### Computed band gap, lattice parameter a and formation energy of selected crystals of space group R-3c

Listed here are 11 crystals of space group R-3c together with their band gap, lattice parameter a and formation energy, each obtained from a WC calculation in SIESTA 5.4.2.

<table>
<tr><th>crystal</th><th>band gap (eV)</th><th>a (Å)</th><th>formation energy (eV/atom)</th></tr>
<tr><td>Li2I3</td><td>0.00</td><td>7.3654</td><td>-1.14</td></tr>
<tr><td>CuPd2Sn3</td><td>0.00</td><td>7.1540</td><td>-0.33</td></tr>
<tr><td>Ni2CuSn3</td><td>0.00</td><td>6.9241</td><td>-0.11</td></tr>
<tr><td>Li2Br3</td><td>0.00</td><td>6.8762</td><td>-1.31</td></tr>
<tr><td>Ga2Se3</td><td>0.00</td><td>6.5521</td><td>-0.46</td></tr>
<tr><td>SrSnO3</td><td>1.59</td><td>5.8061</td><td>-2.31</td></tr>
<tr><td>LaTiO3</td><td>0.00</td><td>5.5793</td><td>-3.45</td></tr>
<tr><td>LaAlO3</td><td>3.78</td><td>5.3639</td><td>-3.51</td></tr>
<tr><td>YAlO3</td><td>5.04</td><td>5.2651</td><td>-3.61</td></tr>
<tr><td>NbCuO3</td><td>0.36</td><td>5.1895</td><td>-2.07</td></tr>
<tr><td>Rh2O3</td><td>0.59</td><td>5.1374</td><td>-0.81</td></tr>
</table>

Crystals with a larger lattice parameter a mostly have a smaller band gap. For SrSnO3 (lattice parameter a 5.8061 Å, band gap 1.59 eV) and NbCuO3 (lattice parameter a 5.1895 Å, band gap 0.36 eV), the tendency fails: the larger lattice parameter a belongs to SrSnO3, yet its band gap is larger. The tendency is broken again by LaAlO3 and Rh2O3. With 5.3639 Å, the lattice parameter a of LaAlO3 is larger than the 5.1374 Å of Rh2O3, whereas its band gap is larger, at 3.78 eV compared with 0.59 eV.

Measured band gaps are usually larger than those obtained with WC.